In a series of VASP 6.6.1 calculations with PBEsol, the distance to the site's neighbours and change in volume per atom were determined for 13 point defects in crystals that contain silicon, and the table summarizes the outcome.

<table>
<tr><th>crystal</th><th>crystal structure</th><th>defect</th><th>mean distance to neighbours (Å)</th><th>change in volume (%)</th></tr>
<tr><td>CoNi3Si8</td><td>Pm-3m</td><td>12.5% As</td><td>2.397</td><td>3.735</td></tr>
<tr><td>Ge2SiN4</td><td>spinel</td><td>Sb-doped, cell of 56 atoms</td><td>1.993</td><td>2.365</td></tr>
<tr><td>NiSi2</td><td>fluorite</td><td>12.5% Cu</td><td>2.387</td><td>1.653</td></tr>
<tr><td>TiSiO4</td><td>P2/c</td><td>4.17% N</td><td>1.915</td><td>1.422</td></tr>
<tr><td>Si</td><td>R-3</td><td>6.25% As</td><td>2.448</td><td>1.114</td></tr>
<tr><td>SrPtSi</td><td>P2_13</td><td>Ba-doped, cell of 24 atoms</td><td>3.652</td><td>1.054</td></tr>
<tr><td>NbMnSi</td><td>P-62m</td><td>16.7% Ga</td><td>2.484</td><td>0.881</td></tr>
<tr><td>ZrCuSi2</td><td>P4/nmm</td><td>As-doped, cell of 32 atoms</td><td>2.461</td><td>0.359</td></tr>
<tr><td>SiSn</td><td>P-3m1</td><td>6.25% P</td><td>2.622</td><td>0.262</td></tr>
<tr><td>Si7Ge</td><td>R-3m</td><td>14.3% As, +0.8% biaxial strain in the (0001) plane</td><td>2.577</td><td>0.188</td></tr>
<tr><td>PdPtSiGe</td><td>Pm</td><td>12.5% Ga</td><td>2.662</td><td>-0.287</td></tr>
<tr><td>Si3SnC4</td><td>Amm2</td><td>N-doped, cell of 32 atoms</td><td>1.980</td><td>-0.736</td></tr>
<tr><td>NbSiC2</td><td>P3m1</td><td>16.7% N</td><td>2.018</td><td>-1.029</td></tr>
</table>

Sorting the crystals by distance to the site's neighbours does not bring their change in volume per atom into any recognizable order. The distance to the site's neighbours of Ba-doped SrPtSi, 3.652 Å, is the largest in the set, whereas that of TiSiO4 with 4.17% N, 1.915 Å, is the smallest. A close match in distance to the site's neighbours between Sb-doped Ge2SiN4 and N-doped Si3SnC4, 1.993 Å compared with 1.980 Å, does not carry over to the change in volume per atom, which is 2.365 % for the former and -0.736 % for the latter.